For 10 films with (111) faces, the surface energy and mean nearest-neighbour distance were calculated with PBE in GPAW 26.7.0. The values are given below.

```
crystal     crystal structure    film  surface energy (J/m²)  mean nearest-neighbour distance (Å)
K(111)                    bcc   7.6 Å                    0.1                               4.4716
Au(111)                   fcc  16.8 Å                    0.7                               2.9520
LuGa3(111)         Cu3Au type   9.8 Å                    0.9                               2.9149
PtSn2(111)           fluorite  15.1 Å                    0.5                               2.8007
Pd(111)                   fcc   6.7 Å                    1.4                               2.7869
Ta(111)                   bcc  12.5 Å                    2.7                               2.7545
SrF2(111)            fluorite  16.9 Å                    0.3                               2.5262
Ti2Ni(111)       antifluorite   6.8 Å                    1.5                               2.5125
TaCo3(111)         Cu3Au type   4.2 Å                    2.6                               2.4499
Ir2P(111)        antifluorite  16.1 Å                    1.8                               2.4030
```

The highest surface energy in the table is found for Ta(111) (2.7 J/m²), the lowest for K(111) (0.1 J/m²). A tendency is seen for the mean nearest-neighbour distance to be smaller in crystals whose surface energy is higher. An exception is LuGa3(111): its surface energy is higher than that of SrF2(111) (0.9 J/m² against 0.3 J/m²), yet its mean nearest-neighbour distance is larger (2.9149 Å against 2.5262 Å). Ta(111) and Ti2Ni(111) likewise depart from the tendency. The surface energy of Ta(111) is higher (2.7 J/m² against 1.5 J/m²), but its mean nearest-neighbour distance, at 2.7545 Å, is larger than the 2.5125 Å of Ti2Ni(111).